Point defects in crystals that contain titanium: computed substitution energy and maximum gap near the Fermi level

For 12 point defects in crystals that contain titanium we compute the substitution energy and maximum gap near the Fermi level with PBEsol in GPAW 26.7.0. The table gives the values.

| crystal | crystal structure | defect | substitution energy (eV) | max. gap near the Fermi level (eV) |
|---|---|---|---|---|
| MgTiIn2N4 | P-6m2 | Ge-doped, cell of 32 atoms | -0.54 | 0.399 |
| MgTiBi2S6 | R3 | Zn-doped, cell of 30 atoms | 0.62 | 0.761 |
| ZrTiPb2O6 | P4mm | Sb-doped, cell of 30 atoms | 1.25 | 1.821 |
| Ti2Si3C5 | Cm | N-doped, cell of 30 atoms | -1.99 | 1.106 |
| TiSi2C3 | P3m1 | Ta-doped, cell of 48 atoms | 0.89 | 1.043 |
| Ti2Pt2SiGe | R3m | B-doped, cell of 24 atoms | 3.12 | 0.816 |
| TiO2 | P4_2/mnm | Cl-doped, cell of 24 atoms | 2.97 | 1.925 |
| MgTiO3 | R3c | In-doped, cell of 40 atoms | 6.90 | 3.277 |
| Ti4Pt4SiGe3 | Amm2 | Zr-doped, cell of 24 atoms | -0.23 | 0.894 |
| ZrTiO4 | C2/m | Sb-doped, cell of 36 atoms | 6.07 | 2.991 |
| TiSi4C5 | Cm | B-doped, cell of 30 atoms | 2.63 | 1.270 |
| Ba2HfTiO6 | Amm2 | Ni-doped, cell of 40 atoms | 8.56 | 1.399 |

- The maximum gap near the Fermi level is largest for In-doped MgTiO3, at 3.277 eV, and smallest for Ge-doped MgTiIn2N4, at 0.399 eV.
- Crystals with a higher substitution energy mostly have a larger maximum gap near the Fermi level as well.
- Zn-doped MgTiBi2S6 departs from this tendency. Its substitution energy is higher than that of N-doped Ti2Si3C5 (0.62 eV against -1.99 eV), but its maximum gap near the Fermi level is smaller (0.761 eV against 1.106 eV).
- The 5 crystals that contain oxygen have a mean maximum gap near the Fermi level of 2.283 eV, and the others have one of 0.898 eV.

All defects carry no charge. Their energies assume that atoms are exchanged with the pure elements.